Calculation setup: PET-MAD-S 1.6, code UPET 0.3.1. The table gives distance to the site's neighbours and change in volume per atom for 9 point defects in crystals that contain yttrium.

```json
[
  {"crystal": "Y", "crystal structure": "fcc", "defect": "Ag-doped, cell of 27 atoms", "mean distance to neighbours (Å)": 3.5164, "change in volume (%)": -2.95},
  {"crystal": "Y5Si3", "crystal structure": "P6_3/mcm", "defect": "Ga-doped, cell of 32 atoms", "mean distance to neighbours (Å)": 3.2308, "change in volume (%)": 0.59},
  {"crystal": "YPtBi", "crystal structure": "R3m", "defect": "12.5% Zn, −1.5% biaxial strain in the (111) plane", "mean distance to neighbours (Å)": 2.9252, "change in volume (%)": 0.80},
  {"crystal": "YAl2", "crystal structure": "cubic Laves", "defect": "Si-doped, cell of 24 atoms", "mean distance to neighbours (Å)": 2.7812, "change in volume (%)": -1.16},
  {"crystal": "YTi2Ga4", "crystal structure": "I4/mmm", "defect": "Si-doped, cell of 28 atoms", "mean distance to neighbours (Å)": 2.7735, "change in volume (%)": -0.59},
  {"crystal": "Y2Pt2BiSb", "crystal structure": "R3m", "defect": "Si-doped, cell of 24 atoms", "mean distance to neighbours (Å)": 2.6870, "change in volume (%)": -1.22},
  {"crystal": "Y2H2C", "crystal structure": "P-3m1", "defect": "B-doped, cell of 30 atoms", "mean distance to neighbours (Å)": 2.6022, "change in volume (%)": 1.51},
  {"crystal": "YSc6N7", "crystal structure": "C2/m", "defect": "7.14% S", "mean distance to neighbours (Å)": 2.4581, "change in volume (%)": 3.70},
  {"crystal": "YNi2B2C", "crystal structure": "I4/mmm", "defect": "10% Au", "mean distance to neighbours (Å)": 2.2729, "change in volume (%)": 2.59}
]
```

Distance to the site's neighbours and change in volume per atom run against each other here: a larger distance to the site's neighbours mostly comes with a smaller change in volume per atom. The tendency breaks for Ga-doped Y5Si3 and Si-doped Y2Pt2BiSb. Although the distance to the site's neighbours of Ga-doped Y5Si3 (3.2308 Å) is larger than that of Si-doped Y2Pt2BiSb (2.6870 Å), the change in volume per atom of Ga-doped Y5Si3 (0.59 %) is larger than that of Si-doped Y2Pt2BiSb (−1.22 %). Change in volume per atom ranges from −2.95 % for Ag-doped Y to 3.70 % for YSc6N7 with 7.14% S.